**Point defects in crystals that contain titanium and their gap between filled and empty levels, defect formation energy and outward shift of the neighbours**

This table holds the gap between filled and empty levels, defect formation energy and outward shift of the neighbours of 8 point defects in crystals that contain titanium. The numbers come from LDA calculations run in VASP.

| crystal | crystal structure | defect | gap between filled and empty levels (eV) | defect formation energy (eV) | mean outward shift of neighbours (Å) |
|---|---|---|---|---|---|
| TiC | zinc blende | Ti vacancy, cell of 31 atoms | 0.00 | 8.31 | 0.3 |
| Mg2TiGeO6 | R3 | Ge vacancy, cell of 39 atoms | 0.00 | 11.55 | 0.2 |
| PbTiO3 | P4mm | Pb vacancy, cell of 29 atoms | 0.49 | 4.35 | 0.2 |
| TiSiN2O | P2_1 | Si-on-Ti antisite, cell of 30 atoms | 2.40 | 0.37 | -0.1 |
| Sr3ZrTi2O9 | P-3m1 | Ti vacancy, cell of 29 atoms | 0.00 | 16.79 | 0.1 |
| Ba2TiSnO6 | Fm-3m | O vacancy, cell of 29 atoms | 1.76 | 4.40 | 0.0 |
| KLaTi2O6 | P4/mmm | O vacancy (site 2 of 3), cell of 39 atoms | 0.00 | 6.27 | 0.2 |
| HfTiPb2O6 | Pmm2 | O vacancy (site 4 of 5), cell of 29 atoms | 0.66 | 5.17 | 0.2 |

Compare the gap between filled and empty levels and defect formation energy columns. Mostly, where the gap between filled and empty levels is larger, the defect formation energy is lower. Take the O vacancy in Ba2TiSnO6 and the Pb vacancy in PbTiO3. The gap between filled and empty levels of the O vacancy in Ba2TiSnO6 is larger (1.76 eV vs. 0.49 eV), but its defect formation energy is higher (4.40 eV vs. 4.35 eV). This goes against the trend.

We treat neutral defects only. The energies assume exchange of atoms with the pure elements.